The following table contains calculated values of the elastic constant C44, elastic constant C12 and density for 15 crystals of space group R3m. The calculations were carried out in MACE with MACE-MPA-0.

| crystal | C44 (GPa) | C12 (GPa) | density (g/cm³) |
|---|---|---|---|
| TaMnB4 | 190.95 | 145 | 8.774 |
| Hf4TiCN4 | 158.47 | 173 | 12.065 |
| HfTaAl4C5 | 105.53 | 178 | 6.842 |
| Si4SnC5 | 101.51 | 107 | 4.156 |
| HfWMoC2 | 80.20 | 179 | 12.776 |
| TiNbSiC | 64.16 | 126 | 5.482 |
| Zr2NiPtSn2 | 58.53 | 99 | 9.048 |
| SrTiO3 | 44.46 | 86 | 4.925 |
| CaMgSO | 30.34 | 140 | 2.930 |
| GaIn4P5 | 26.32 | 48 | 4.434 |
| MgZn2Cd2S5 | 15.55 | 41 | 3.873 |
| CdPbTeSe | 15.52 | 33 | 7.432 |
| MgCu4S5 | 12.30 | 59 | 3.840 |
| Mg5Te4Se | 10.57 | 30 | 3.607 |
| BaHfS2 | 9.45 | 47 | 5.128 |

Crystals with a higher elastic constant C44 mostly have a higher elastic constant C12 as well. This does not hold for TaMnB4 and HfWMoC2. The elastic constant C44 of TaMnB4 is higher (190.95 GPa against 80.20 GPa), but its elastic constant C12 is lower (145 GPa against 179 GPa). A mean elastic constant C44 of 16.91 GPa is found for the 4 crystals that contain sulfur, compared with 77.84 GPa for the rest.